Using VASP and the PBE+D3(BJ) method, we computed the maximum shift of a host atom, outward shift of the neighbours and defect formation energy for 10 sulfur vacancies in crystals that contain sulfur, and the table gathers them in one place.

| crystal | crystal structure | defect | max. shift of a host atom (Å) | mean outward shift of neighbours (Å) | defect formation energy (eV) |
|---|---|---|---|---|---|
| TiSnSeS3 | Pm | S vacancy (site 1 of 3), cell of 23 atoms | 0.4 | 0.366 | 0.940 |
| VS2 | P6_3/mmc | S vacancy, cell of 23 atoms | 0.5 | 0.186 | 2.020 |
| Ta3NbS8 | Imm2 | S vacancy (site 2 of 4), cell of 23 atoms | 0.4 | 0.177 | 2.933 |
| Hf3Se2S4 | P-3m1 | S vacancy (site 2 of 2), cell of 35 atoms | 0.1 | 0.058 | 4.319 |
| WMoSe2S2 | P3m1 | S vacancy (site 1 of 4), cell of 35 atoms | 0.1 | 0.012 | 3.464 |
| VMoS4 | P-6m2 | S vacancy (next to 3 Mo), cell of 23 atoms | 0.0 | -0.021 | 3.278 |
| WMo3S8 | Pmm2 | S vacancy (site 4 of 4), cell of 23 atoms | 0.0 | -0.031 | 3.324 |
| W3MoS8 | Pmm2 | S vacancy (site 3 of 4), cell of 23 atoms | 0.0 | -0.037 | 3.438 |
| Nb2W2SeS7 | Pm | S vacancy (site 2 of 7), cell of 23 atoms | 0.2 | -0.097 | 3.305 |
| GaIn3Se3S | P3m1 | S vacancy, cell of 31 atoms | 0.2 | -0.231 | 2.793 |

The highest defect formation energy belongs to the S vacancy in Hf3Se2S4 (4.319 eV), while the S vacancy in TiSnSeS3 has the lowest (0.940 eV). Crystals with a higher defect formation energy tend to have a smaller maximum shift of a host atom. One exception is the S vacancy in Hf3Se2S4. Its defect formation energy of 4.319 eV is higher than the 3.278 eV of the S vacancy in VMoS4, but its maximum shift of a host atom, at 0.1 Å, is larger than that of the S vacancy in VMoS4, at 0.0 Å. Another case of this kind involves the S vacancy in WMoSe2S2 and the S vacancy in WMo3S8. With a higher defect formation energy of 3.464 eV against 3.324 eV for the S vacancy in WMo3S8, the S vacancy in WMoSe2S2 might be expected to follow the tendency, yet its maximum shift of a host atom of 0.1 Å is larger than the 0.0 Å found for the S vacancy in WMo3S8. All defects are treated as neutral, with energies given for atoms exchanged with the pure elements.